## Films with (0001) faces: surface energy and mean nearest-neighbour distance

For 8 films with (0001) faces we list here the surface energy and mean nearest-neighbour distance, which were obtained from calculations with PBE, carried out in VASP.

```
crystal         crystal structure   film  surface energy (J/m²)  mean nearest-neighbour distance (Å)
W3Mo(0001)                   R-3m  4.6 Å                   3.37                               2.4964
Ag(0001)                     R-3m  7.3 Å                   0.77                               2.9132
Au(0001)                      hcp  7.3 Å                   0.67                               2.9215
TaSi2(0001)                P6_222  8.8 Å                   2.34                               2.5981
GaInO3(0001)                  R-3  9.5 Å                   1.01                               2.0101
TlMo3Te3(0001)             P6_3/m  4.6 Å                   0.74                               2.7801
SrCd2As2(0001)              P-3m1  7.3 Å                   0.40                               2.7929
ScAu3(0001)              P6_3/mmc  4.8 Å                   0.87                               2.7755
```

The mean nearest-neighbour distances range from 2.0101 Å for GaInO3(0001) up to 2.9215 Å for Au(0001). A tendency can be seen between the two properties, in that a larger mean nearest-neighbour distance usually comes with a lower surface energy. A departure from this tendency is seen for W3Mo(0001) and GaInO3(0001). Of the two, W3Mo(0001) has the larger mean nearest-neighbour distance, 2.4964 Å compared with 2.0101 Å, whereas its surface energy, 3.37 J/m², is higher than the 1.01 J/m² of GaInO3(0001).